For 7 crystals that contain selenium, the densities of states near the Fermi level were calculated with PBEsol using CP2K 2026.2. The results are tabulated below. The crystal structures had been relaxed with PBE+D3(BJ) before these calculations. Unlike the other columns, the mean atomic mass followed directly from the formula.

| crystal | structure | DOS within 0.2 eV of the Fermi level (states/eV per atom) | mean atomic mass (u) |
|---|---|---|---|
| TaGaSe2S2 | P2/m | 0.2 | 78.8 |
| ReMoSe2S2 | P-6m2 | 0.4 | 84.0 |
| NbAsTe2Se2 | P-6m2 | 0.7 | 96.8 |
| VPtSe3S | P3m1 | 0.5 | 85.8 |
| TiSe2 | CdI2 type | 0.3 | 68.6 |
| NbSbTe2Se2 | P-6m2 | 0.7 | 104.6 |
| NbBiTe2Se2 | P-6m2 | 0.6 | 119.2 |

Mean density of states near the Fermi level: 0.7 states/eV per atom for the 3 crystals that contain niobium, 0.3 states/eV per atom for the others. In most cases, a crystal with a higher mean atomic mass also showed a higher density of states near the Fermi level. One case ran the other way: NbBiTe2Se2, with the higher mean atomic mass (119.2 u against 96.8 u for NbAsTe2Se2), had a density of states near the Fermi level of 0.6 states/eV per atom, lower than the 0.7 states/eV per atom of NbAsTe2Se2.